## Lead-doped crystals: change in volume per atom and density of states near the Fermi level

So what we're looking at is change in volume per atom and density of states near the Fermi level for 8 lead-doped crystals, all calculated with PBE in GPAW 26.7.0.

```
crystal   crystal structure                      defect  change in volume (%)  DOS within 0.4 eV of the Fermi level (states/eV per atom)
Nb3Ga                 Pm-3n  Pb-doped, cell of 32 atoms                   1.6                                                       1.25
VCo2Sn              Heusler  Pb-doped, cell of 32 atoms                   0.7                                                       0.86
GaNi              CsCl type  Pb-doped, cell of 32 atoms                   3.0                                                       0.48
YAl2            cubic Laves  Pb-doped, cell of 24 atoms                   2.2                                                       0.46
Ti5C2N3                C2/m  Pb-doped, cell of 30 atoms                   3.6                                                       0.37
TiTaNbC3               P3m1  Pb-doped, cell of 24 atoms                   3.3                                                       0.36
AlGa                   Aem2  Pb-doped, cell of 32 atoms                   0.5                                                       0.28
CaAl2Si2              P-3m1  Pb-doped, cell of 30 atoms                   2.3                                                       0.16
```

So here the density of states near the Fermi level doesn't follow the change in volume per atom in any obvious way. Among these crystals, Pb-doped Nb3Ga has the highest density of states near the Fermi level, 1.25 states/eV per atom, while Pb-doped CaAl2Si2 has the lowest, 0.16 states/eV per atom.